# Calculated refractive index at 193 nm, onset of strong absorption, reflectance at 589 nm and median optical transition energy for crystals that contain lead

The values of refractive index at 193 nm, onset of strong absorption, reflectance at 589 nm and median optical transition energy below were calculated, not measured. They cover 6 crystals that contain lead and were obtained with r2SCAN (shifted to the G0W0@HSE06 gap) in VASP.

```
crystal             refractive index at 193 nm  onset of absorption above 10 per μm (eV)  reflectance at 589 nm (%)  median optical transition energy (eV)
Ti2SnPbO6 (I4mm)                         2.940                                      3.93                      16.88                                    7.8
ZrSnPb2O6 (P4/mmm)                       2.473                                      4.53                      16.77                                    7.3
PbTiO3 (P4mm)                            3.057                                      4.90                      16.68                                    8.1
HfSnPb2O6 (P4/mmm)                       2.319                                      4.59                      16.35                                    7.6
Pb3Te2Se (I4/mmm)                        1.174                                      1.61                      59.09                                    2.6
TaAlPb2O6 (P4/mmm)                       3.316                                      4.95                      16.34                                    8.0
```

The reflectance at 589 nm and the onset of strong absorption tend to move in opposite directions. The tendency does not hold for PbTiO3 and HfSnPb2O6. PbTiO3 has a higher reflectance at 589 nm (16.68 % vs. 16.35 %). Its onset of strong absorption is nonetheless higher (4.90 eV vs. 4.59 eV).